Below are calculated band gaps for 9 crystals of four elements. Method: HSE06, program: the unnamed code. Structures: relaxed earlier with PBE, then used as they were. Mean atomic mass comes from the formula alone, not from the calculations.

\begin{tabular}{lrrr}
\hline
crystal & structure & band gap (eV) & mean atomic mass (u) \\
\hline
Ba2HfTiO6 & P4/mmm & 3.8 & 60 \\
HfSnPb2O6 & Pmm2 & 3.5 & 81 \\
BaSrTi2O6 & P4/mmm & 3.2 & 42 \\
Ca2ScVO6 & I4/m & 2.9 & 27 \\
ZrMoH2O6 & R-3 & 2.6 & 29 \\
NbCu3Se2S2 & Cmm2 & 2.4 & 63 \\
LaTaP2Cl2 & R-3m & 0.3 & 75 \\
RuSnPb2O6 & P4/mmm & 0.0 & 73 \\
HfTi2VS8 & Pmmm & 0.0 & 48 \\
\hline
\end{tabular}

Mean band gap: 2.7 eV for the 6 crystals that contain oxygen, 0.9 eV for all others. There is no clear trend linking band gap to mean atomic mass among these crystals.